**Crystals of space group P-3m1: maximum lasting d-shell moment and maximum instantaneous d-shell moment**

Calculations with PBEsol+DMFT in w2dynamics provided the maximum lasting d-shell moment and maximum instantaneous d-shell moment of 16 crystals of space group P-3m1, which are summarized in the table below. The geometries were taken from an earlier relaxation with PBEsol. DMFT describes the paramagnet at 600 K. Only the mean atomic mass is not a calculated quantity here. It is fixed by the formula.

\begin{tabular}{lrrr}
\hline
crystal & max. lasting moment of a d shell (μB) & max. instantaneous moment of a d shell (μB) & mean atomic mass (u) \\
\hline
Co3Pt2 & 1.181 & 1.76 & 113.39 \\
Ba2NiPtSe6 & 0.119 & 1.09 & 100.23 \\
CaMn2Sb2 & 3.578 & 3.72 & 78.69 \\
Co3Pd2 & 1.233 & 1.78 & 77.93 \\
FeNi4Pd & 2.108 & 2.53 & 66.17 \\
CaMn2As2 & 2.887 & 3.21 & 59.96 \\
Co3Ni2 & 0.749 & 1.61 & 58.84 \\
CoNi2 & 0.956 & 1.66 & 58.77 \\
MnFe3Co2 & 2.020 & 2.72 & 56.72 \\
Mn2Fe3Co & 1.821 & 2.63 & 56.06 \\
FeCoSi & 2.334 & 2.58 & 47.62 \\
Fe2Si & 2.298 & 2.57 & 46.59 \\
Ca2NiPtO6 & 0.056 & 1.18 & 42.99 \\
CaMn2P2 & 1.751 & 2.53 & 42.38 \\
LaTiAl2O6 & 0.986 & 1.31 & 33.67 \\
Mg2NbO3 & 0.084 & 1.53 & 31.59 \\
\hline
\end{tabular}

- There is a general tendency for the maximum instantaneous d-shell moment to be larger in crystals whose maximum lasting d-shell moment is larger.
- Against this trend, FeNi4Pd has a larger maximum lasting d-shell moment than Mn2Fe3Co (2.108 μB versus 1.821 μB), and still the maximum instantaneous d-shell moment of FeNi4Pd is smaller: 2.53 μB against 2.63 μB.
- A further exception appears for FeCoSi and MnFe3Co2. Here FeCoSi has a larger maximum lasting d-shell moment, 2.334 μB compared with 2.020 μB, but a maximum instantaneous d-shell moment that is smaller, 2.58 μB compared with 2.72 μB.
- The mean maximum instantaneous d-shell moment is 1.78 μB for the crystals outside the group of 5 that contain manganese, and 2.96 μB within that group.
- Each step down the group in the series CaMn2P2 2.53 μB, CaMn2As2 3.21 μB, CaMn2Sb2 3.72 μB brings a higher value of the maximum instantaneous d-shell moment.